## Elastic constant C11, shear modulus and elastic constant C44 of crystals that contain bromine from calculation

Here we gather the calculated elastic constant C11, shear modulus and elastic constant C44 of 19 crystals that contain bromine. Every value was obtained with MACE-MPA-0 using MACE.

```
crystal                     C11 (GPa)  shear modulus (GPa)  C44 (GPa)
Sc2BiBrO4 (P4/mmm)              151.6                 26.2          8
RbScPBr (R3m)                    58.7                 16.4         16
LiBr (rock salt)                 42.2                 16.0         19
ScNbBr2N2 (P-6m2)               106.5                 15.8          4
CsGeBr3 (cubic perovskite)       49.7                 13.6         10
Mg2AsBr (R-3m)                   84.4                 12.9          9
CsCdBr3 (cubic perovskite)       42.2                 12.0         11
Sn8Sb4Br3Cl (R-3m)               47.0                  9.4         11
Cs2Sr2Br3Cl3 (P-4m2)             45.0                  9.1          5
Ag3IBr2 (P-3m1)                  50.8                  8.6          9
K2BrCl (P4/mmm)                  43.9                  7.7          3
Rb2PtBr6 (Fm-3m)                 23.6                  6.3          5
K3IBr2 (P-3m1)                   19.8                  6.3          8
Li3Ag2BrCl4 (R3m)                29.1                  5.3          4
Tl3I2Br (P-6m2)                  17.1                  5.3          8
Rb2SnBr6 (Fm-3m)                 16.0                  5.0          5
Tl3BrCl2 (P-6m2)                 22.1                  4.9          7
Rb2SeBr6 (Fm-3m)                 15.6                  4.9          6
Rb2TeBr6 (Fm-3m)                 13.6                  4.4          5
```

Sc2BiBrO4 stands out with an elastic constant C11 of 151.6 GPa, the highest in the table, while the elastic constant C11 of Rb2TeBr6, at 13.6 GPa, is the lowest. Crystals with a higher shear modulus tend to have a higher elastic constant C11 as well, although this is a tendency rather than a strict rule. LiBr and Ag3IBr2 run against this tendency. LiBr has the higher shear modulus (16.0 GPa against 8.6 GPa), while its elastic constant C11 of 42.2 GPa is lower than the 50.8 GPa of Ag3IBr2. A close similarity in shear modulus does not guarantee one in elastic constant C11. LiBr (16.0 GPa) and ScNbBr2N2 (15.8 GPa) are a case in point, with an elastic constant C11 of 42.2 GPa and 106.5 GPa. A mean elastic constant C11 of 105.6 GPa is found for the 3 crystals that contain scandium, against 35.1 GPa for all the rest. Calculations of this kind do not show whether all of these crystals can actually be made, and some of them exist only on paper.